**Fermi velocity, formation energy, lattice parameter a and density for a set of crystals of space group F-43m that contain tin: calculated values**

The following table contains 10 crystals of space group F-43m that contain tin. For each, the Fermi velocity, formation energy, lattice parameter a and density were computed with WC in SIESTA 5.4.2.

\begin{tabular}{lrrrr}
\hline
crystal & mean Fermi velocity (×10⁵ m/s) & formation energy (eV/atom) & a (Å) & density (g/cm³) \\
\hline
CuAgPdSn & 10.3 & -0.1513 & 6.3569 & 10.25 \\
Ni2PdSn & 5.1 & -0.1504 & 6.0519 & 10.26 \\
CuAgPtSn & 9.9 & -0.1240 & 6.3699 & 12.47 \\
Ni2CuSn & 6.2 & -0.0189 & 5.9068 & 9.66 \\
CoNi2Sn & 2.1 & 0.0223 & 5.8525 & 9.78 \\
CuAgAuSn & 11.2 & 0.0408 & 6.4967 & 11.80 \\
NiCuAgSn & 8.2 & 0.0895 & 6.2028 & 9.71 \\
Ni2AuSn & 5.8 & 0.1109 & 6.1700 & 12.25 \\
Ni2AgSn & 5.8 & 0.1525 & 6.1400 & 9.87 \\
CoCuAgSn & 4.3 & 0.2301 & 6.1946 & 9.75 \\
\hline
\end{tabular}

The lattice parameter a ranges from 5.8525 Å for CoNi2Sn to 6.4967 Å for CuAgAuSn. A higher Fermi velocity mostly goes together with a larger lattice parameter a in this table. One departure from the trend concerns Ni2CuSn and CoCuAgSn. With a Fermi velocity of 6.2 ×10⁵ m/s, Ni2CuSn lies above CoCuAgSn at 4.3 ×10⁵ m/s, but its lattice parameter a, 5.9068 Å, is smaller than that of CoCuAgSn, 6.1946 Å. The sequence Ni2CuSn 5.9068 Å, Ni2AgSn 6.1400 Å, Ni2AuSn 6.1700 Å replaces one element by the next heavier member of its group, and the lattice parameter a increases at every step. For the 6 crystals that contain nickel, the lattice parameter a averages 6.0540 Å. The corresponding figure for the other crystals is 6.3545 Å.